We calculated the densities of states near the Fermi level of 7 crystals of space group R3m that contain phosphorus with PBEsol, using VASP, and the results are listed below. The geometries come from an earlier relaxation with PBE. The mean atomic mass does not come out of the calculations but follows from the chemical formula.

```
crystal     mean atomic mass (u)  DOS within 0.2 eV of the Fermi level (states/eV per atom)
AlGaPN                      35.4                                                       0.16
InBP2                       46.9                                                       0.07
ZnSiAsP                     49.8                                                       0.28
ZnGeAsP                     61.0                                                       0.24
ZnSnAsP                     72.5                                                       0.13
Ga2In2Sb3P                  95.7                                                       0.09
Hg2PCl                     116.9                                                       0.16
```

The highest density of states near the Fermi level in the table belongs to ZnSiAsP (0.28 states/eV per atom). The lowest density of states near the Fermi level belongs to InBP2 (0.07 states/eV per atom). In this table there is no clear relation between mean atomic mass and density of states near the Fermi level.

Replacing one element by the next heavier member of its group lowers the density of states near the Fermi level at each step: ZnSiAsP 0.28 states/eV per atom, ZnGeAsP 0.24 states/eV per atom, ZnSnAsP 0.13 states/eV per atom. The 3 crystals that contain zinc have a mean density of states near the Fermi level of 0.22 states/eV per atom. For the others the mean is 0.12 states/eV per atom.